Table of formation energy, band gap, mean nearest-neighbour distance and density for crystals that contain hafnium

The calculations covered 15 crystals that contain hafnium. They were done in SIESTA 5.4.2 with revPBE. The table records the formation energy, band gap, mean nearest-neighbour distance and density for each.

```
crystal      structure  formation energy (eV/atom)  band gap (eV)  mean nearest-neighbour distance (Å)  density (g/cm³)
HfSi3O8            R3m                     −2.6947          4.850                               1.6558            2.646
HfO2          P4_2/nmc                     −3.3303          4.618                               2.0781           10.088
HfGeO4          I4_1/a                     −2.4638          3.751                               1.8776            8.045
Hf3SnO8          P-43m                     −2.8060          3.549                               2.0977            9.384
Ba2HfTiO6        Fm-3m                     −3.2018          2.321                               2.2102            7.004
HfSnO4           P-4m2                     −2.3075          1.479                               2.0746            8.304
Hf3N4            Fd-3m                     −1.7258          0.967                               2.1287           10.372
HfTi3N4           Cmmm                     −1.7690          0.000                               2.1515            7.531
Zr3HfTiN5         Imm2                     −1.8014          0.000                               2.2460            8.034
HfNbN2           P-6m2                     −1.4082          0.000                               2.2471           10.870
Zr3HfTi4Si8       Pmm2                     −0.4985          0.000                               2.6713            5.358
HfTaO4           P-4m2                     −2.7536          0.000                               2.0649           10.427
HfTaPb2O6       P4/mmm                     −2.2081          0.000                               2.2235           10.136
HfCo3C2         P6/mmm                     −0.0729          0.000                               2.1618           10.470
HfTaC2            R-3m                     −0.8774          0.000                               2.2706           13.335
```

Of all the crystals, HfCo3C2 reached the highest formation energy: −0.0729 eV/atom. HfO2 had the lowest formation energy: −3.3303 eV/atom. We saw a tendency in the table. Where the formation energy was higher, the band gap was mostly smaller.

Hf3N4 went against this. Its formation energy was higher than that of HfTaO4 (−1.7258 eV/atom against −2.7536 eV/atom). Yet its band gap was larger: 0.967 eV against 0.000 eV. Hf3SnO8 and HfTaO4 had nearly the same formation energy, −2.8060 eV/atom and −2.7536 eV/atom. Their band gap differed clearly: 3.549 eV against 0.000 eV.